### Results for crystals that contain selenium: band gap, density, formation energy and volume per atom

Below you will find band gap, density, formation energy and volume per atom of 8 crystals that contain selenium. The numbers come from RPBE calculations run in SIESTA 5.4.2.

```json
[
  {"crystal": "SnSe (rock salt)", "band gap (eV)": 0.0, "density (g/cm³)": 5.559, "formation energy (eV/atom)": -0.436, "volume per atom (Å³)": 29.5},
  {"crystal": "Al5AgSe8 (F-43m)", "band gap (eV)": 0.2, "density (g/cm³)": 4.461, "formation energy (eV/atom)": -0.769, "volume per atom (Å³)": 23.3},
  {"crystal": "Pd3Sb2Se2 (C2/m)", "band gap (eV)": 0.0, "density (g/cm³)": 7.684, "formation energy (eV/atom)": -0.332, "volume per atom (Å³)": 22.2},
  {"crystal": "BeCdSeS (P3m1)", "band gap (eV)": 1.1, "density (g/cm³)": 4.354, "formation energy (eV/atom)": -0.488, "volume per atom (Å³)": 22.2},
  {"crystal": "Cd2Hg2Te3Se (Cm)", "band gap (eV)": 0.0, "density (g/cm³)": 6.170, "formation energy (eV/atom)": -0.409, "volume per atom (Å³)": 36.6},
  {"crystal": "Pd6Bi3SbSe4 (Cm)", "band gap (eV)": 0.0, "density (g/cm³)": 8.728, "formation energy (eV/atom)": -0.351, "volume per atom (Å³)": 23.1},
  {"crystal": "Mg4Se3S (R3m)", "band gap (eV)": 2.7, "density (g/cm³)": 2.782, "formation energy (eV/atom)": -1.294, "volume per atom (Å³)": 27.3},
  {"crystal": "CdHgTeSe (R3m)", "band gap (eV)": 0.0, "density (g/cm³)": 6.163, "formation energy (eV/atom)": -0.421, "volume per atom (Å³)": 35.0}
]
```

The density is highest for Pd6Bi3SbSe4, at 8.728 g/cm³, and lowest for Mg4Se3S, at 2.782 g/cm³. In most cases a higher density goes along with a higher formation energy. Al5AgSe8 and BeCdSeS are a case where it does not hold. Al5AgSe8 has 4.461 g/cm³ for density and BeCdSeS has 4.354 g/cm³, yet the formation energy of Al5AgSe8 is lower, at -0.769 eV/atom against -0.488 eV/atom.